## Electron affinity and minimum direct gap, computed for films with (110) faces

Below you'll find the electron affinity and minimum direct gap of 17 films with (110) faces. Everything was calculated in Quantum ESPRESSO at the LDA level. The geometries come from an earlier relaxation with PBEsol.

| crystal | crystal structure | film | electron affinity (eV) | minimum direct gap (eV) |
|---|---|---|---|---|
| CsCl(110) | rock salt | 12.2 Å | 1.7 | 4.073 |
| SiO2(110) | – | 12 Å, O at the surface | 4.4 | 3.892 |
| LiI(110) | rock salt | 4.2 Å | 2.5 | 3.679 |
| NaBr(110) | rock salt | 12.6 Å | 2.7 | 3.448 |
| HfO2(110) | I4_1/amd | 7.0 Å | 2.8 | 3.370 |
| BN(110) | – | 8 Å, B at the surface | 4.6 | 2.925 |
| MgZnO2(110) | P4/mmm | 10.6 Å | 3.6 | 2.683 |
| AlAgSe2(110) | I-42d | 10.4 Å | 4.4 | 1.635 |
| CuCl(110) | zinc blende | 11.2 Å | 4.2 | 1.475 |
| ZnSe(110) | zinc blende | 15.9 Å | 4.4 | 1.462 |
| ScAlN2(110) | P4/mmm | 8.6 Å | 2.7 | 1.270 |
| Zn5S3O2(110) | – | 10 Å, O at the surface | 4.6 | 1.123 |
| Si(110) | diamond | 7.7 Å, H-capped | 3.8 | 1.112 |
| PbTe(110) | rock salt | 18.2 Å | 4.3 | 0.675 |
| TiSnS4(110) | – | 8 Å, S at the surface | 5.8 | 0.531 |
| Ti3Sn3Se2S10(110) | – | 8 Å, Se at the surface | 5.8 | 0.508 |
| HgS(110) | zinc blende | 16.6 Å | 5.6 | 0.147 |

Averaged over the 4 crystals that contain sulfur, electron affinity comes to 5.4 eV. For all the others it's 3.5 eV. Crystals with a larger electron affinity mostly have a smaller minimum direct gap. One exception is SiO2(110) against ScAlN2(110): SiO2(110) has the larger electron affinity (4.4 eV versus 2.7 eV), but its minimum direct gap is larger, 3.892 eV versus 1.270 eV.